Below are the Debye temperature and mean nearest-neighbour distance of 8 crystals that contain tungsten. The calculations used PBE as implemented in VASP.

| crystal | structure | elastic Debye temperature (K) | mean nearest-neighbour distance (Å) |
|---|---|---|---|
| WO3 | ReO3 type | 588.9 | 1.917 |
| WO3 | P6/mmm | 562.9 | 1.919 |
| VWN2 | P-6m2 | 689.2 | 2.127 |
| NbW2 | Fmmm | 349.1 | 2.750 |
| PtW | Pmma | 360.2 | 2.762 |
| TaW3 | Fm-3m | 335.4 | 2.781 |
| Ta3W | Fm-3m | 270.2 | 2.840 |
| ZrW | Cmmm | 249.9 | 2.886 |

Crystals with a larger mean nearest-neighbour distance mostly have a lower Debye temperature. The tendency does not hold for VWN2 and WO3 (ReO3 type). Although VWN2 has a larger mean nearest-neighbour distance (2.127 Å against 1.917 Å), its Debye temperature of 689.2 K is higher than the 588.9 K of WO3 (ReO3 type). The Debye temperature is highest for VWN2, at 689.2 K, and lowest for ZrW, at 249.9 K.